# Calculated Poisson's ratio, volume per atom and Debye temperature for crystals of two elements

The 17 crystals of two elements in the table come with their Poisson's ratio, volume per atom and Debye temperature. These are CHGNet 0.3.0 results from the chgnet package.

```json
[
  {"crystal": "SiC", "structure": "zinc blende", "Poisson's ratio": 0.405, "volume per atom (Å³)": 10.5, "elastic Debye temperature (K)": 575.66},
  {"crystal": "FeNi3", "structure": "Cu3Au type", "Poisson's ratio": 0.349, "volume per atom (Å³)": 10.9, "elastic Debye temperature (K)": 321.05},
  {"crystal": "ZnF2", "structure": "Pbcn", "Poisson's ratio": 0.376, "volume per atom (Å³)": 12.0, "elastic Debye temperature (K)": 337.30},
  {"crystal": "GeC", "structure": "zinc blende", "Poisson's ratio": 0.440, "volume per atom (Å³)": 12.2, "elastic Debye temperature (K)": 309.32},
  {"crystal": "AlIr", "structure": "CsCl type", "Poisson's ratio": 0.379, "volume per atom (Å³)": 13.7, "elastic Debye temperature (K)": 295.64},
  {"crystal": "MnF2", "structure": "rutile", "Poisson's ratio": 0.327, "volume per atom (Å³)": 13.7, "elastic Debye temperature (K)": 350.01},
  {"crystal": "SiO2", "structure": "P3_121", "Poisson's ratio": 0.172, "volume per atom (Å³)": 13.8, "elastic Debye temperature (K)": 541.11},
  {"crystal": "W3Mo", "structure": "P4/mmm", "Poisson's ratio": 0.412, "volume per atom (Å³)": 16.1, "elastic Debye temperature (K)": 248.54},
  {"crystal": "TiW2", "structure": "Fmmm", "Poisson's ratio": 0.421, "volume per atom (Å³)": 16.2, "elastic Debye temperature (K)": 234.95},
  {"crystal": "NbGe2", "structure": "P6_222", "Poisson's ratio": 0.398, "volume per atom (Å³)": 16.5, "elastic Debye temperature (K)": 275.37},
  {"crystal": "HfZn2", "structure": "cubic Laves", "Poisson's ratio": 0.395, "volume per atom (Å³)": 16.6, "elastic Debye temperature (K)": 179.94},
  {"crystal": "Au3Pd", "structure": "P-6m2", "Poisson's ratio": 0.470, "volume per atom (Å³)": 17.4, "elastic Debye temperature (K)": 86.10},
  {"crystal": "LaPd3", "structure": "Cu3Au type", "Poisson's ratio": 0.424, "volume per atom (Å³)": 18.9, "elastic Debye temperature (K)": 163.46},
  {"crystal": "Ag3Hg", "structure": "Cu3Au type", "Poisson's ratio": 0.427, "volume per atom (Å³)": 19.1, "elastic Debye temperature (K)": 118.14},
  {"crystal": "LaS", "structure": "rock salt", "Poisson's ratio": 0.394, "volume per atom (Å³)": 25.4, "elastic Debye temperature (K)": 208.73},
  {"crystal": "InP", "structure": "zinc blende", "Poisson's ratio": 0.340, "volume per atom (Å³)": 26.4, "elastic Debye temperature (K)": 208.87},
  {"crystal": "CdSe", "structure": "zinc blende", "Poisson's ratio": 0.375, "volume per atom (Å³)": 29.9, "elastic Debye temperature (K)": 173.31}
]
```

In this table, the volume per atom tends to drop as the Debye temperature rises. The tendency does not hold for InP compared with Au3Pd. InP has the higher Debye temperature, 208.87 K against 86.10 K. Its volume per atom of 26.4 Å³ is still larger than the 17.4 Å³ of Au3Pd. CdSe has the largest volume per atom here (29.9 Å³). SiC has the smallest (10.5 Å³).